Computed values for point defects in crystals that contain arsenic: distance to the site's neighbours and change in volume per atom

Here we have 13 point defects in crystals that contain arsenic. For each one the table gives the distance to the site's neighbours and change in volume per atom. These are calculated values, from PET-OMat-S runs in UPET 0.3.1.

```
crystal,crystal structure,defect,mean distance to neighbours (Å),change in volume (%)
Al4BAs5,R3m,"Ti-doped, cell of 30 atoms",2.479,0.6
LaAs,rock salt,12.5% Ca,3.092,-0.8
In6Sb2As3P,P3m1,16.7% Hg,2.938,-0.7
Ga3In2Sb4As,Cm,16.7% Ge,2.664,-0.7
In7Sb5As2,R3m,14.3% Pb,2.872,2.7
Cu3AsSe4,I-42m,6.67% Cd,2.675,2.1
CdGeAs2,Amm2,12.5% In,2.720,0.5
CdSiAs2,I-42d,"S-doped, cell of 32 atoms",2.579,-0.2
Ga2AsP,P-4m2,12.5% Se,2.571,0.6
InAs,rock salt,"N-doped, cell of 32 atoms",2.589,-1.5
Rb2Ca2SbAs,P4mm,"Eu-doped, +1.5% biaxial strain in the (001) plane, cell of 24 atoms",4.129,-1.5
PtAs2,Pa-3,"Co-doped, cell of 24 atoms",2.408,-2.0
As2PN5,Cm,12.5% Ge,1.833,-0.1
```

Start with the extremes. Eu-doped Rb2Ca2SbAs has the largest distance to the site's neighbours in the table, at 4.129 Å. As2PN5 with 12.5% Ge has the smallest, at 1.833 Å. Now compare distance to the site's neighbours and change in volume per atom. In this table there is no clear relation between them. Now group the crystals. Take the 4 that contain antimony. Their distance to the site's neighbours averages 3.151 Å. For the rest, the average is 2.550 Å. The distance to the site's neighbours of Ga2AsP with 12.5% Se is 2.571 Å. That of N-doped InAs is 2.589 Å, almost the same. The change in volume per atom values are 0.6 % and -1.5 %. These differ clearly.